# Computed work function, net spin moment per atom and density of states near the Fermi level for films that contain copper

Below are the work function, net spin moment per atom and density of states near the Fermi level of 14 films that contain copper. All values come from calculations with PBE in VASP.

<table>
<tr><th>crystal</th><th>crystal structure</th><th>film</th><th>work function (eV)</th><th>net moment per atom (μB)</th><th>DOS within 0.2 eV of the Fermi level (states/eV per atom)</th></tr>
<tr><td>Ti3CuSi2(100)</td><td>–</td><td>10 Å, Cu at the surface</td><td>3.071</td><td>0.1</td><td>0.787</td></tr>
<tr><td>AlCoCu(11-20)</td><td>P3m1</td><td>5.3 Å</td><td>4.182</td><td>0.4</td><td>0.885</td></tr>
<tr><td>Co2Cu(110)</td><td>–</td><td>8 Å, Cu at the surface</td><td>4.365</td><td>1.1</td><td>1.012</td></tr>
<tr><td>CoCu(11-20)</td><td>R-3m</td><td>7.5 Å</td><td>4.371</td><td>0.8</td><td>1.071</td></tr>
<tr><td>FeCu4(10-11)</td><td>R-3m</td><td>4.4 Å</td><td>4.416</td><td>0.6</td><td>0.531</td></tr>
<tr><td>MnAl2Cu(110)</td><td>P4/mmm</td><td>4.0 Å</td><td>4.439</td><td>0.8</td><td>0.524</td></tr>
<tr><td>MnCuAs(010)</td><td>Pnma</td><td>5.5 Å</td><td>4.442</td><td>1.1</td><td>0.717</td></tr>
<tr><td>Ni2Cu3(001)</td><td>–</td><td>13 Å, Ni at the surface</td><td>4.515</td><td>0.0</td><td>1.043</td></tr>
<tr><td>Co2Cu4Ag(100)</td><td>C2/m</td><td>10.5 Å</td><td>4.530</td><td>0.5</td><td>0.769</td></tr>
<tr><td>MnCu5(001)</td><td>P2/m</td><td>6.3 Å</td><td>4.569</td><td>0.7</td><td>0.471</td></tr>
<tr><td>Co5Cu2(001)</td><td>–</td><td>12 Å, Cu at the surface</td><td>4.583</td><td>1.2</td><td>1.047</td></tr>
<tr><td>Ni3Cu(100)</td><td>I4/mmm</td><td>7.1 Å</td><td>4.810</td><td>0.4</td><td>1.473</td></tr>
<tr><td>CoCu2O3(100)</td><td>–</td><td>8 Å, Co at the surface</td><td>5.234</td><td>0.4</td><td>0.740</td></tr>
<tr><td>Zn3CuO4(10-10)</td><td>–</td><td>11 Å, Cu at the surface</td><td>5.965</td><td>0.1</td><td>0.325</td></tr>
</table>

Across this set, the density of states near the Fermi level does not follow the work function in any clear way. Co2Cu(110) and FeCu4(10-11) have nearly the same work function (4.365 eV and 4.416 eV) but clearly different densities of states near the Fermi level: 1.012 states/eV per atom and 0.531 states/eV per atom.